Below are 12 point defects in crystals that contain carbon. We calculated their defect formation energy and outward shift of the neighbours with PET-MAD-S 1.6, using UPET 0.3.1.

```
crystal     crystal structure                                            defect  defect formation energy (eV)  mean outward shift of neighbours (Å)
Hf6AlSiC4               P-6m2        Hf vacancy (site 1 of 3), cell of 35 atoms                           4.7                                 0.140
TaNb3C4                 Pm-3m                      Nb vacancy, cell of 31 atoms                           4.0                                -0.024
TaC                    P6_3mc        Ta vacancy (site 1 of 2), cell of 31 atoms                           3.6                                 0.082
Si5C                     Imm2  C-on-Si antisite (next to 2 C), cell of 30 atoms                           2.8                                -0.269
Si3Ge2C                  P3m1        Ge vacancy (site 2 of 2), cell of 23 atoms                           2.4                                -0.392
ZrHf2CN2                 Imm2                       C vacancy, cell of 29 atoms                           2.1                                 0.048
GeSn2C                  P-4m2                C-on-Ge antisite, cell of 32 atoms                           1.6                                -0.318
Zr3NbC4                  R-3m        C vacancy (next to 6 Zr), cell of 31 atoms                           1.3                                 0.082
Ti3CN2                 I4/mmm                       C vacancy, cell of 29 atoms                           1.1                                 0.083
ZrHfC2                 P4/mmm               Zr-on-Hf antisite, cell of 32 atoms                           0.1                                 0.011
Sr2Sc2As2C              P-6m2                       C vacancy, cell of 27 atoms                           0.0                                 0.328
HfTaC2                 P4/mmm               Hf-on-Ta antisite, cell of 32 atoms                          -1.0                                 0.032
```

The outward shift of the neighbours spans from -0.392 Å for the Ge vacancy in Si3Ge2C to 0.328 Å for the C vacancy in Sr2Sc2As2C. Outward shift of the neighbours and defect formation energy seem unrelated in this set of crystals. Neither follows the other in a clear way. The Ta vacancy in TaC and the C vacancy in Ti3CN2 have almost the same outward shift of the neighbours, 0.082 Å and 0.083 Å. Their defect formation energy differs clearly: 3.6 eV for the Ta vacancy in TaC, 1.1 eV for the C vacancy in Ti3CN2.

The defects are neutral. Their energies are for atoms exchanged with the pure elements.